**Density, lattice parameter a and lattice parameter b calculated for crystals of space group Pmma that contain tungsten**

Calculated values of the density, lattice parameter a and lattice parameter b are reported for 6 crystals of space group Pmma that contain tungsten. All calculations were performed with the unnamed plane-wave code at the HSE06 level.

| crystal | density (g/cm³) | a (Å) | b (Å) |
|---|---|---|---|
| VWB4 | 9.406 | 3.027 | 3.095 |
| CuW | 14.798 | 4.358 | 2.688 |
| NiW | 15.523 | 4.256 | 2.617 |
| CoW | 15.922 | 4.251 | 2.619 |
| RuW | 16.262 | 4.365 | 2.828 |
| IrW | 21.218 | 4.442 | 2.757 |

In most cases, the lattice parameter a is larger where the density is higher. One counterexample is found in CoW, whose density is higher than that of CuW (15.922 g/cm³ against 14.798 g/cm³) while its lattice parameter a is smaller (4.251 Å against 4.358 Å). With 21.218 g/cm³, the density of IrW is the highest in the set. The lowest density, 9.406 g/cm³, is calculated for VWB4.